### Calculated formation energy, lattice parameter a and net spin moment per atom for crystals of space group Pmc2_1 that contain germanium

For 9 crystals of space group Pmc2_1 that contain germanium, formation energy, lattice parameter a and net spin moment per atom were calculated with PBE using VASP and are tabulated below. The mean atomic mass requires no calculation, only the formula.

| crystal | formation energy (eV/atom) | a (Å) | net moment per atom (μB) | mean atomic mass (u) |
|---|---|---|---|---|
| Ba2Mn3Ge | 0.22 | 4.135 | 0.0 | 85 |
| GaFeNi3Ge3 | -0.26 | 3.832 | 0.1 | 65 |
| GaNi4Ge3 | -0.31 | 3.823 | 0.0 | 65 |
| FeNiGe2 | -0.18 | 3.275 | 0.3 | 65 |
| MgMn4Ge | 0.13 | 3.977 | 0.1 | 53 |
| Co2MoGe3 | -0.12 | 3.562 | 0.2 | 72 |
| Mn2Ni2SiGe | -0.36 | 3.603 | 1.0 | 55 |
| AlNi4Ge | -0.41 | 3.798 | 0.0 | 56 |
| Mn2Co2SiGe | -0.31 | 3.708 | 1.2 | 55 |

The mean net spin moment per atom is 0.6 μB among the 4 crystals that contain manganese and 0.1 μB among the others. In most cases a crystal with a larger lattice parameter a has a smaller net spin moment per atom. The trend does not hold for MgMn4Ge and AlNi4Ge. MgMn4Ge has the larger lattice parameter a, 3.977 Å against 3.798 Å, but its net spin moment per atom is larger, 0.1 μB against 0.0 μB.